We calculated the minimum direct gap, surface energy, mean nearest-neighbour distance and ionisation energy of 6 films with (101) faces with PBE, using Quantum ESPRESSO 7.5, and list them in the table.

```
crystal	crystal structure	film	minimum direct gap (eV)	surface energy (J/m²)	mean nearest-neighbour distance (Å)	ionisation energy (eV)
HfO2(101)	P4_2/nmc	11.9 Å	4.32	1.1	2.053	6.75
CaCdF4(101)	P4/mmm	6.4 Å	4.25	0.3	2.346	8.01
TiO2(101)	rutile	5.0 Å	2.52	0.8	1.803	6.96
Bi2SeO2(101)	I4/mmm	7.5 Å	1.87	0.3	2.326	4.75
La2TeO2(101)	I4/mmm	11.8 Å	1.60	0.7	2.534	2.75
Bi2TeO2(101)	I4/mmm	3.8 Å	1.34	0.3	2.339	4.61
```

Among these crystals, Bi2TeO2(101) has the smallest minimum direct gap, 1.34 eV, and HfO2(101) the largest, 4.32 eV. On the whole, the minimum direct gap is larger where the ionisation energy is higher, although the rule is not strict. One exception is CaCdF4(101), which has a higher ionisation energy than HfO2(101) (8.01 eV against 6.75 eV) but a smaller minimum direct gap (4.25 eV against 4.32 eV).